For 11 crystals of space group R-3m, the table gives elastic constant C11, formation energy and elastic constant C12. The values come from SevenNet-0 calculations that I run in SevenNet.

```
crystal     C11 (GPa)  formation energy (eV/atom)  C12 (GPa)
Al4NiAgRu2        226                     −0.5290      155.0
Ca2Ir3O8          190                     −1.4856      123.1
Al2Tl2SO3         143                     −1.8321       71.2
CoPtRu2Si8        138                     −0.4411      150.5
AlCu              124                     −0.1486       81.5
Zn6As3P            85                     −0.0317       53.5
In2TeN             58                      0.2789       69.1
ZnPbTe2            50                     −0.3185       50.8
CsNaF2             38                     −2.5498       23.7
Na2V3Cl8           37                     −1.4385       18.0
PtGeF6             16                     −1.4238        8.2
```

Sorting by formation energy does not bring the elastic constant C12 into any clear order in this set. CsNaF2 has the lowest formation energy, −2.5498 eV/atom, and In2TeN the highest, 0.2789 eV/atom.